For 12 crystals that contain sulfur, we calculated the band gap and effective electron mass with LDA in SIESTA 5.4.2, and the results are gathered in the table below. The crystal structures were not relaxed with the same method. That step had already been done with HSE06. We should keep in mind that the mean atomic mass comes from the formula alone, not from the calculations.

| crystal | structure | band gap (eV) | mean atomic mass (u) | electron mass (mₑ) |
|---|---|---|---|---|
| CuAg3Sb4S8 | Pm | 0.90 | 70.67 | 0.353 |
| Mg2AlAgS4 | Aem2 | 1.62 | 38.96 | 0.223 |
| Zn6Te5S | P31m | 1.00 | 88.53 | 0.095 |
| CuSbS2 | Pnma | 0.80 | 62.36 | 0.338 |
| Cu4SiGeS6 | P1 | 0.76 | 45.60 | 0.193 |
| Zn3TeS2 | Cmc2_1 | 1.74 | 64.64 | 0.129 |
| Cu3AgSb4S8 | Pm | 0.79 | 65.13 | 0.358 |
| AgSbS2 | Pnma | 1.12 | 73.44 | 0.335 |
| ZnGa2CdCu2S6 | P1 | 0.51 | 53.06 | 0.123 |
| Ag2GeS3 | Cmc2_1 | 0.53 | 64.09 | 0.123 |
| Zn6TeS5 | P31m | 1.70 | 56.68 | 0.155 |
| ZnS | P6_3mc | 2.03 | 48.72 | 0.160 |

If we compare the mean atomic mass with the effective electron mass, no consistent pattern appears for these crystals. For the 4 crystals that contain antimony, the mean effective electron mass comes to 0.346 mₑ. The remaining crystals average 0.150 mₑ.

The band gaps given here come from LDA, which usually yields smaller values than measurement.